### Computed surface energy and mean nearest-neighbour distance for films with (100) faces

For 17 films with (100) faces, the surface energy and mean nearest-neighbour distance given here were obtained from PET-OMat-S calculations carried out with UPET 0.3.1.

```
crystal,crystal structure,film,surface energy (J/m²),mean nearest-neighbour distance (Å)
CoCuSi2(100),Pmn2_1,8.5 Å,1.549,2.26
SiGeN2O(100),P2_1,4.8 Å,1.611,1.66
TiCoNiSi6(100),I4mm,7.3 Å,1.407,2.35
FeNi4(100),C2/m,3.6 Å,2.421,2.40
TaAsP(100),C2/m,4.0 Å,0.901,2.53
Nb2O5(100),Pmmn,9.5 Å,0.691,1.88
WMoSi4(100),Cmmm,6.7 Å,2.055,2.56
ScNbSi2(100),Pmn2_1,7.4 Å,1.654,2.53
CoPtSiGe(100),Pmn2_1,5.2 Å,1.520,2.33
TiSi(100),Cmmm,7.3 Å,1.481,2.63
PtSi(100),Pnma,11.2 Å,1.314,2.41
Al5Cd2(100),I4/mmm,7.4 Å,0.643,2.83
MnFeNiPd(100),Ama2,6.5 Å,1.611,2.52
Lu2Pd2Pb(100),P4/mbm,7.7 Å,0.963,2.87
CoNiRuSi6(100),Imm2,5.7 Å,1.420,2.33
Ni3Pt(100),C2/m,12.7 Å,1.849,2.52
Al3In2P5(100),Imm2,8.0 Å,0.740,2.39
```

At one end of the range stands Lu2Pd2Pb(100), whose mean nearest-neighbour distance of 2.87 Å is the largest in the table, and at the other end SiGeN2O(100), with 1.66 Å. The surface energy and the mean nearest-neighbour distance show no clear relation to each other in this table.